### Values of density and minimum optical phonon frequency for crystals of space group P-4m2

The table lists 10 crystals of space group P-4m2 together with their density and minimum optical phonon frequency. All values were calculated with PBEsol in VASP 6.6.1.

| crystal | density (g/cm³) | min. optical phonon at Γ (cm⁻¹) |
|---|---|---|
| ZnSnSe2 | 4.93 | 35.31 |
| Ga3AlN4 | 5.45 | 148.16 |
| Si2GeC | 3.93 | 138.67 |
| ZrTiO4 | 5.40 | -144.93 |
| Ga3InN4 | 6.41 | 106.27 |
| YGaP2 | 3.66 | 61.34 |
| NbVO4 | 5.87 | -150.46 |
| AlInB2N4 | 5.08 | 132.46 |
| InBiSb2 | 6.03 | 21.08 |
| Pt2BrN | 12.42 | 92.50 |

The density is highest for Pt2BrN (12.42 g/cm³) and lowest for YGaP2 (3.66 g/cm³). We find no clear trend connecting minimum optical phonon frequency and density for these crystals. Look for negative numbers among the phonon frequencies. They stand for imaginary frequencies, which mean that this form of the structure is not stable.